For each of 8 aluminium vacancies, we calculated the defect formation energy, maximum atomic spin moment and maximum gap near the Fermi level with PBE, using Quantum ESPRESSO.

<table>
<tr><th>crystal</th><th>crystal structure</th><th>defect</th><th>defect formation energy (eV)</th><th>max. spin moment of an atom (μB)</th><th>max. gap near the Fermi level (eV)</th></tr>
<tr><td>LaAlO3</td><td>I4/mcm</td><td>Al vacancy, cell of 39 atoms</td><td>11.79</td><td>0.203</td><td>3.53</td></tr>
<tr><td>YAl3Ga2N6</td><td>Cm</td><td>Al vacancy (site 3 of 3), cell of 35 atoms</td><td>8.35</td><td>0.491</td><td>1.43</td></tr>
<tr><td>Al4GaP5</td><td>I-4</td><td>Al vacancy, cell of 29 atoms</td><td>5.06</td><td>0.281</td><td>1.23</td></tr>
<tr><td>AlGaIn2N4</td><td>Cm</td><td>Al vacancy, cell of 31 atoms</td><td>8.31</td><td>0.536</td><td>0.23</td></tr>
<tr><td>Al3Ga2InN6</td><td>Cm</td><td>Al vacancy (site 3 of 3), cell of 35 atoms</td><td>8.69</td><td>0.475</td><td>1.31</td></tr>
<tr><td>Al3GaO6</td><td>Cm</td><td>Al vacancy (site 3 of 3), cell of 29 atoms</td><td>12.19</td><td>0.487</td><td>3.71</td></tr>
<tr><td>CsAlO2</td><td>Fd-3m</td><td>Al vacancy, cell of 31 atoms</td><td>12.22</td><td>0.532</td><td>3.76</td></tr>
<tr><td>LuAl3O6</td><td>Cm</td><td>Al vacancy (site 2 of 3), cell of 29 atoms</td><td>11.78</td><td>0.549</td><td>3.58</td></tr>
</table>

Of all the crystals in the table, the Al vacancy in CsAlO2 has the highest defect formation energy (12.22 eV) and the Al vacancy in Al4GaP5 has the lowest defect formation energy (5.06 eV). Crystals with a higher defect formation energy tend to have a larger maximum gap near the Fermi level as well, though not without exceptions. The trend has exceptions. The Al vacancy in LaAlO3 has a higher defect formation energy than the Al vacancy in LuAl3O6 (11.79 eV against 11.78 eV), yet its maximum gap near the Fermi level, 3.53 eV, is smaller than that of the Al vacancy in LuAl3O6, 3.58 eV. Each defect is neutral, and its energy is for atoms exchanged with the pure elements.